Point defects in crystals that contain calcium, calculated maximum atomic spin moment and maximum gap near the Fermi level

We ran r2SCAN calculations in VASP 6.6.1 for 16 point defects in crystals that contain calcium and report their maximum atomic spin moment and maximum gap near the Fermi level in the following table.

```
crystal    crystal structure                               defect  max. spin moment of an atom (μB)  max. gap near the Fermi level (eV)
CaV2O6                  C2/m           Sn-doped, cell of 27 atoms                              0.74                                1.74
CaCu2O2             I4_1/amd                               25% Co                              1.93                                1.07
Ca3WO6                P2_1/c                             4.17% Cl                              0.63                                3.22
SrCa3F8                Pm-3m                              6.25% O                              0.73                                4.58
CaHClO                P6_3mc                              12.5% P                              0.37                                3.21
CaAl2O4               P2_1/m                              3.12% P                              0.35                                2.19
CaCl2                   Pnnm           Te-doped, cell of 24 atoms                              0.47                                3.01
CaFeSeO                 Pnma         Fe vacancy, cell of 31 atoms                              3.75                                0.31
CaBr2                      –  Br vacancy, sheet, cell of 35 atoms                              0.05                                3.69
CaMgC2O6                 R-3           Ga-doped, cell of 40 atoms                              0.18                                5.19
CaF2                fluorite                                25% K                              0.12                                7.60
CaO2                    C2/c           Na-doped, cell of 54 atoms                              0.11                                3.49
Ca2Br3Cl                  Pm           Bi-doped, cell of 24 atoms                              0.44                                2.12
CaTiO3                  Pnma            V-doped, cell of 40 atoms                              0.92                                1.64
Ca2PbO4                 Pbam         Pb vacancy, cell of 27 atoms                              0.69                                1.00
SrCaTi2O6              I-42m         Ca vacancy, cell of 39 atoms                              0.10                                2.41
```

- In most cases, the crystal with the larger maximum atomic spin moment has the smaller maximum gap near the Fermi level.
- Compare SrCa3F8 with 6.25% O and CaAl2O4 with 3.12% P: SrCa3F8 with 6.25% O has a larger maximum atomic spin moment, 0.73 μB against 0.35 μB, and still its maximum gap near the Fermi level of 4.58 eV is larger than the 2.19 eV of CaAl2O4 with 3.12% P.
- At the top of the range in maximum atomic spin moment sits the Fe vacancy in CaFeSeO with 3.75 μB, and at the bottom the Br vacancy in CaBr2 with 0.05 μB.